This table brings together 9 crystals that contain iron and their net spin moment per atom and volume per atom. The numbers come from PBE+U calculations run in VASP. Unlike the other columns, the mean atomic mass needs no calculation: it comes straight from the formula.

\begin{tabular}{lrrr}
\hline
crystal & net moment per atom (μB) & volume per atom (Å³) & mean atomic mass (u) \\
\hline
FeCu3Ag4F12 (P-1) & 0.1 & 13.42 & 45 \\
Zn3FeBiO6 (Cm) & 0.0 & 13.29 & 51 \\
Ba2In2FeO6 (C2/m) & 0.3 & 16.56 & 60 \\
Gd3Fe3Pb4 (I-43d) & 1.5 & 24.51 & 147 \\
Ca7FePt2O12 (R32) & 0.2 & 12.87 & 42 \\
Tl2FeF8 (P2\_1/c) & 0.4 & 15.28 & 56 \\
FeReO4 (C2/m) & 0.7 & 10.97 & 51 \\
Rb2CdFeF6 (P4/mmm) & 0.0 & 16.83 & 45 \\
FeAg3P2O8 (C2/m) & 0.0 & 12.62 & 41 \\
\hline
\end{tabular}

- A larger net spin moment per atom mostly goes with a higher mean atomic mass here, although the trend is not strict.
- Ca7FePt2O12 goes against this: its net spin moment per atom is larger than that of Zn3FeBiO6 (0.2 μB against 0.0 μB), yet its mean atomic mass is lower (42 u against 51 u).
- FeReO4 is a further exception. Its net spin moment per atom is larger than that of Ba2In2FeO6 (0.7 μB against 0.3 μB), yet its mean atomic mass is lower than that of Ba2In2FeO6 (51 u against 60 u).